# Worked example: work function and density of states near the Fermi level of films with (010) faces

In this exercise we look at 16 films with (010) faces. For each one, the work function and density of states near the Fermi level were calculated with optB86b-vdW, using VASP. Keep in mind that the geometries come from an earlier relaxation with PBEsol.

```
crystal        crystal structure                   film  work function (eV)  DOS within 0.2 eV of the Fermi level (states/eV per atom)
CrMo(010)                   Cmmm                  8.5 Å               4.759                                                      1.089
Na3C2O4(010)                   –  8 Å, C at the surface               3.253                                                      0.366
PtGe2(010)                  Pnnm                 15.5 Å               4.721                                                      0.448
NiPdSi2(010)              Pmn2_1                 21.5 Å               4.932                                                      0.347
VNi2(010)                   Immm                  8.8 Å               4.714                                                      1.270
FeCo(010)                   Cmmm                 16.0 Å               5.108                                                      0.991
CoNiSiGe(010)             Pmn2_1                  5.3 Å               4.826                                                      0.987
TaWSi4(010)                 Cmmm                  8.0 Å               4.421                                                      0.383
NiPdGe2(010)              Pmn2_1                  5.6 Å               4.672                                                      0.663
Nb2GeS(010)                 Imm2                  5.2 Å               4.362                                                      0.787
HfPtGe2(010)              Pmn2_1                 11.5 Å               4.022                                                      0.539
CuAsS(010)                  Pnma                  7.5 Å               5.158                                                      0.295
CuAg2Sn(010)              P2_1/m                  9.1 Å               4.622                                                      0.258
NiSi2P3(010)                Imm2                 11.1 Å               5.672                                                      0.434
Fe3Ni(010)                  Cmmm                  5.8 Å               5.008                                                      0.933
TaWSi3Ge(010)               Amm2                  9.2 Å               4.487                                                      0.550
```

Reading down the work function column, NiSi2P3(010) has the largest value at 5.672 eV, and Na3C2O4(010) has the smallest at 3.253 eV. If we sort the crystals by density of states near the Fermi level, the work function values come out in no recognisable order.